### Poisson's ratio, bulk modulus, Debye temperature and density calculated for crystals that contain tungsten

The following table contains Poisson's ratio, bulk modulus, Debye temperature and density for 9 crystals that contain tungsten. The values were calculated with VASP 6.6.1 at the PBE level.

| crystal | structure | Poisson's ratio | bulk modulus (GPa) | elastic Debye temperature (K) | density (g/cm³) |
|---|---|---|---|---|---|
| W3MoO12 | R-3 | 0.23 | 172 | 588 | 6.2 |
| WMoSi2Ge2 | P4mm | 0.17 | 188 | 555 | 9.2 |
| AlNiWMo | F-43m | 0.39 | 206 | 292 | 10.5 |
| AlFe2W | I4/mmm | 0.28 | 219 | 470 | 10.6 |
| Cu5W | P6_322 | 0.37 | 167 | 296 | 10.9 |
| WMo2 | Fmmm | 0.30 | 274 | 413 | 13.0 |
| NbW2Mo | Pm | 0.31 | 259 | 375 | 14.0 |
| AgW3 | P2/m | 0.36 | 234 | 274 | 16.6 |
| PtW3 | Cu3Au type | 0.32 | 300 | 331 | 19.5 |

The density is mostly higher where the bulk modulus is higher. An exception is formed by WMoSi2Ge2 and Cu5W: the bulk modulus of WMoSi2Ge2 (188 GPa) is higher than that of Cu5W (167 GPa), yet its density (9.2 g/cm³) is lower than that of Cu5W (10.9 g/cm³). The density ranges from 6.2 g/cm³ for W3MoO12 to 19.5 g/cm³ for PtW3. When the 5 crystals that contain molybdenum are taken separately, their mean density is 10.6 g/cm³, against 14.4 g/cm³ for all others.